**Calculated density of states near the Fermi level and Fermi velocity of crystals of three elements**

Listed here are 11 crystals of three elements together with their density of states near the Fermi level and Fermi velocity, each value having been calculated at the r2SCAN+SOC level in the unnamed code. The atomic positions and cell shapes had been optimized beforehand with PBE.

<table>
<tr><th>crystal</th><th>structure</th><th>DOS within 0.2 eV of the Fermi level (states/eV per atom)</th><th>mean Fermi velocity (×10⁵ m/s)</th></tr>
<tr><td>TiTaN2</td><td>P-3m1</td><td>0.56</td><td>3.46</td></tr>
<tr><td>Cu2TeSe</td><td>P-6m2</td><td>0.55</td><td>5.80</td></tr>
<tr><td>TiRe2Mo</td><td>Heusler</td><td>0.30</td><td>3.58</td></tr>
<tr><td>Zr2CN</td><td>P4/mmm</td><td>0.24</td><td>8.54</td></tr>
<tr><td>TaWMo2</td><td>Cmm2</td><td>0.41</td><td>6.86</td></tr>
<tr><td>HfPdBi</td><td>I4mm</td><td>0.47</td><td>5.24</td></tr>
<tr><td>AuPdSn2</td><td>P-3m1</td><td>0.36</td><td>9.58</td></tr>
<tr><td>ZnSiBi2</td><td>R3m</td><td>0.21</td><td>4.84</td></tr>
<tr><td>HfTaC2</td><td>R-3m</td><td>0.27</td><td>7.77</td></tr>
<tr><td>In2CN</td><td>P4/mmm</td><td>0.46</td><td>5.02</td></tr>
<tr><td>ZnSiSb2</td><td>R3m</td><td>0.18</td><td>4.34</td></tr>
</table>

The Fermi velocity ranges from 3.46 ×10⁵ m/s for TiTaN2 to 9.58 ×10⁵ m/s for AuPdSn2. The values of the density of states near the Fermi level and the Fermi velocity vary independently of each other in this table, as far as can be seen.